Calculated minimum direct gaps of crystals that contain sulfur

The table lists the minimum direct gaps of 7 crystals that contain sulfur, calculated with G0W0@PBEsol in VASP. The geometries used here come from relaxations with PBEsol. The mean atomic mass column is obtained from the formula, not from the calculations.

| crystal | mean atomic mass (u) | minimum direct gap (eV) |
|---|---|---|
| BeS (wurtzite) | 20.54 | 6.598 |
| KLiS (P4/nmm) | 26.03 | 4.838 |
| HgSO4 (F-43m) | 49.44 | 4.779 |
| RbYS2 (R-3m) | 59.62 | 4.369 |
| KLaS2 (R-3m) | 60.53 | 4.343 |
| ZnS (wurtzite) | 48.72 | 3.392 |
| BaAg2S2 (P-3m1) | 83.44 | 1.588 |

Where the minimum direct gap is larger, the mean atomic mass is mostly lower. The tendency does not hold for RbYS2 and ZnS. Although RbYS2 has the larger minimum direct gap of the two (4.369 eV, 3.392 eV), its mean atomic mass of 59.62 u is higher than the 48.72 u of ZnS.